The table lists effective hole mass and effective electron mass for 11 crystals that contain oxygen, calculated with PBE in VASP 6.6.1. The mean atomic mass is not a calculated result. It follows directly from the chemical formula.

```
crystal             mean atomic mass (u)  hole mass (mₑ)  electron mass (mₑ)
Ta3SbO10 (Pmm2)                    58.90            1.84                0.60
LaYAl2O6 (P-3m1)                   37.78            1.75                0.40
Cu7AgO4 (R-3m)                     51.39            0.50                0.96
Ba2TaAsO6 (Fm-3m)                  62.65            0.34                0.63
GaInO3 (R-3)                       46.51            1.74                0.17
SiCO4 (P4/nbm)                     17.35            1.73                0.28
HfPbO3 (I4/m)                      86.74            1.24                0.40
Sc2O3 (Pnma)                       27.58            1.02                0.94
LuSc2Al3O9 (Cmmm)                  32.65            0.73                0.74
YGaO3 (C2/m)                       41.33            2.55                0.39
LaLuSc2O6 (P4/mmm)                 49.98            0.68                0.68
```

In general, where the effective electron mass is larger, the effective hole mass is smaller. The tendency does not hold for Ta3SbO10 compared with SiCO4. Although the effective electron mass of Ta3SbO10 is larger (0.60 mₑ against 0.28 mₑ), its effective hole mass, 1.84 mₑ, is larger than the 1.73 mₑ of SiCO4. Another exception occurs for Sc2O3 relative to Ba2TaAsO6. Effective electron mass: 0.94 mₑ for Sc2O3, 0.63 mₑ for Ba2TaAsO6, so the effective electron mass of Sc2O3 is larger. Effective hole mass: 1.02 mₑ for Sc2O3, 0.34 mₑ for Ba2TaAsO6, so the effective hole mass of Sc2O3 is larger. Splitting the table into the 3 crystals that contain scandium and the remainder gives mean effective hole masses of 0.81 mₑ and 1.46 mₑ, respectively.